### Films that contain magnesium: mean nearest-neighbour distance and surface energy

This table gives calculated mean nearest-neighbour distance and surface energy for 13 films that contain magnesium. The calculations used SevenNet-l3i5+D3(BJ) and were run in SevenNet 0.13.0.

| crystal | crystal structure | film | mean nearest-neighbour distance (Å) | surface energy (J/m²) |
|---|---|---|---|---|
| Na2MgPb(10-10) | P6_3/mmc | 8.9 Å | 3.05 | 0.59 |
| MgTe(110) | zinc blende | 6.9 Å | 2.74 | 0.46 |
| Mg4TeSe3(010) | Cm | 8.6 Å | 2.55 | 0.59 |
| Mg2ZnHgSe4(010) | Cm | 10.5 Å | 2.51 | 0.49 |
| Mg5TeS4(100) | I-4m2 | 4.1 Å | 2.42 | 0.56 |
| MgSiAs2(110) | I-42d | 10.5 Å | 2.40 | 0.86 |
| MgPbO2(100) | P4/nmm | 8.0 Å | 2.08 | 0.91 |
| MgZnF4(100) | Cmmm | 10.1 Å | 1.99 | 0.68 |
| MgZn3O4(010) | Cm | 6.5 Å | 1.93 | 1.30 |
| MgZnO2(010) | Cmmm | 7.8 Å | 1.92 | 3.18 |
| MgGeO3(100) | C2/m | 5.3 Å | 1.87 | 0.96 |
| MgGeN2(11-20) | P3m1 | 4.8 Å | 1.86 | 1.59 |
| MgTi2O5(001) | Cmcm | 14.8 Å | 1.86 | 1.41 |

Ordering the crystals by rising surface energy puts them roughly in order of falling mean nearest-neighbour distance. Na2MgPb(10-10) and Mg2ZnHgSe4(010) go against this. Na2MgPb(10-10) has the higher surface energy (0.59 J/m² against 0.49 J/m²), yet its mean nearest-neighbour distance is larger (3.05 Å against 2.51 Å).